## Silicon vacancies: outward shift of the neighbours, maximum shift of a host atom and defect formation energy

The table below gives the outward shift of the neighbours, maximum shift of a host atom and defect formation energy of 15 silicon vacancies. All values come from MACE-MPA-0 calculations carried out in MACE.

| crystal | crystal structure | defect | mean outward shift of neighbours (Å) | max. shift of a host atom (Å) | defect formation energy (eV) |
|---|---|---|---|---|---|
| Si7Sn | R3 | Si vacancy (next to 3 Si), cell of 31 atoms | 0.06 | 1.191 | 0.9 |
| Si9Ge3N16 | P1 | Si vacancy (site 8 of 9), cell of 27 atoms | 0.40 | 1.092 | 9.3 |
| SiS | – | Si vacancy, sheet, cell of 47 atoms | -0.67 | 0.954 | 1.7 |
| Si3Ge3N8 | R3 | Si vacancy, cell of 27 atoms | 0.25 | 0.772 | 8.7 |
| Si15Ge | Cm | Si vacancy (site 8 of 15), cell of 47 atoms | -0.21 | 0.534 | 2.3 |
| SiGe3 | P6_3mc | Si vacancy, cell of 31 atoms | -0.25 | 0.433 | 1.9 |
| Si3C | P3m1 | Si vacancy (site 5 of 6), −0.5% biaxial strain in the (0001) plane, cell of 31 atoms | -0.29 | 0.424 | 0.1 |
| Si4Ge | R3m | Si vacancy (site 7 of 8), cell of 29 atoms | -0.23 | 0.382 | 2.7 |
| Si2Ge | Cm | Si vacancy (site 3 of 8), cell of 35 atoms | -0.21 | 0.345 | 2.7 |
| TaAlSiC | R3m | Si vacancy, cell of 27 atoms | -0.12 | 0.306 | 0.7 |
| ZrSi3O8 | Cmmm | Si vacancy (site 2 of 2), cell of 23 atoms | 0.13 | 0.225 | 11.1 |
| HfTi7Si8 | Pm | Si vacancy (site 8 of 8), cell of 31 atoms | -0.04 | 0.177 | 2.2 |
| Si3N4 | P6_3/m | Si vacancy, cell of 41 atoms | 0.11 | 0.170 | 11.4 |
| Co4Si3Ge | R3 | Si vacancy, cell of 31 atoms | -0.02 | 0.144 | 1.8 |
| LaSi2 | I4_1/amd | Si vacancy, cell of 29 atoms | -0.08 | 0.113 | -0.7 |

The data reveal no systematic link between the maximum shift of a host atom and the outward shift of the neighbours. For the maximum shift of a host atom, the Si vacancy in Si7Sn marks the upper end of the table at 1.191 Å, and the Si vacancy in LaSi2 marks the lower end at 0.113 Å.